### Computed lattice parameter b, density and density of states near the Fermi level in crystals of space group Pmn2_1 that contain tin

Below are 6 crystals of space group Pmn2_1 that contain tin. Their lattice parameter b, density and density of states near the Fermi level come from PBE calculations run in the unnamed code.

\begin{tabular}{lrrr}
\hline
crystal & b (Å) & density (g/cm³) & DOS within 0.2 eV of the Fermi level (states/eV per atom) \\
\hline
NiRuSiSn & 6.265 & 8.0 & 0.4 \\
AgPtSnSb & 8.730 & 10.4 & 0.5 \\
NiAgSnSb & 8.574 & 8.5 & 0.5 \\
CoAgSn2 & 6.884 & 8.4 & 0.6 \\
CoAgSnSb & 8.744 & 8.6 & 0.6 \\
FeAgSnSb & 8.794 & 8.3 & 0.8 \\
\hline
\end{tabular}

Crystals with a larger lattice parameter b mostly have a higher density of states near the Fermi level as well, though not in every case. This does not hold for AgPtSnSb against CoAgSn2. With 8.730 Å its lattice parameter b is larger than the 6.884 Å of CoAgSn2, but its density of states near the Fermi level is lower: 0.5 states/eV per atom compared with 0.6 states/eV per atom. Compare CoAgSnSb and FeAgSnSb. Their lattice parameters b nearly match (8.744 Å against 8.794 Å), while their densities of states near the Fermi level are clearly apart (0.6 states/eV per atom against 0.8 states/eV per atom). The largest lattice parameter b in the set belongs to FeAgSnSb at 8.794 Å, the smallest to NiRuSiSn at 6.265 Å.

PBE usually gives volumes slightly larger than measured, and so densities slightly too low.